### Table of maximum gap near the Fermi level, outward shift of the neighbours and maximum shift of a host atom for point defects in crystals that contain oxygen

Listed here are 17 point defects in crystals that contain oxygen together with their maximum gap near the Fermi level, outward shift of the neighbours and maximum shift of a host atom, as calculated in VASP at the PBE level.

```
crystal	crystal structure	defect	max. gap near the Fermi level (eV)	mean outward shift of neighbours (Å)	max. shift of a host atom (Å)
HfCdO3	R32	Hf-on-Cd antisite, cell of 30 atoms	1.6	-0.380	0.705
HfSiO4	F-43m	O vacancy, cell of 23 atoms	3.7	-0.306	0.306
TiSiN2O	Cc	O vacancy, cell of 29 atoms	1.6	-0.211	0.287
SiO2	C2/c	O vacancy (site 3 of 5), cell of 23 atoms	4.3	-0.186	0.190
LaZnPO	P4/nmm	Zn vacancy, −2.4% biaxial strain in the (001) plane, cell of 31 atoms	1.0	-0.092	0.187
MgZn2O3	P3m1	O vacancy (site 6 of 6), cell of 47 atoms	0.8	-0.088	0.142
Ga2O3	C2/m	O vacancy (site 3 of 3), cell of 29 atoms	1.9	-0.079	0.386
Sr2HfTiO6	I4/m	Ti-on-Hf antisite, cell of 40 atoms	2.6	-0.069	0.139
MgZnO2	R3m	O vacancy (next to 3 Mg and 1 Zn), cell of 27 atoms	1.9	-0.047	0.291
Ta2Cd2O7	Fd-3m	O vacancy (4-fold site), cell of 43 atoms	0.9	-0.014	0.021
ScGa3O6	P-3m1	O vacancy (next to 4 Ga), cell of 29 atoms	1.4	0.035	0.650
BaZrO3	P4/mmm	O vacancy (site 1 of 2), +1.5% biaxial strain in the (001) plane, cell of 29 atoms	2.5	0.043	0.043
TaAlO4	I4_1md	Ta-on-Al antisite, cell of 36 atoms	2.1	0.080	0.170
MnCr2O4	spinel	Mn vacancy, cell of 27 atoms	0.7	0.124	0.125
LiTa2AgO6	R3	Ta vacancy (site 2 of 2), cell of 39 atoms	2.1	0.164	1.190
BeO	wurtzite	Be vacancy, +2.4% biaxial strain in the (0001) plane, cell of 35 atoms	6.6	0.203	0.220
BaSrMgWO6	F-43m	Sr-on-W antisite, cell of 40 atoms	2.2	0.264	0.730
```

No clear trend links the maximum gap near the Fermi level to the maximum shift of a host atom among these crystals. Of the crystals listed, the Be vacancy in BeO has the largest maximum gap near the Fermi level (6.6 eV) and the Mn vacancy in MnCr2O4 the smallest (0.7 eV).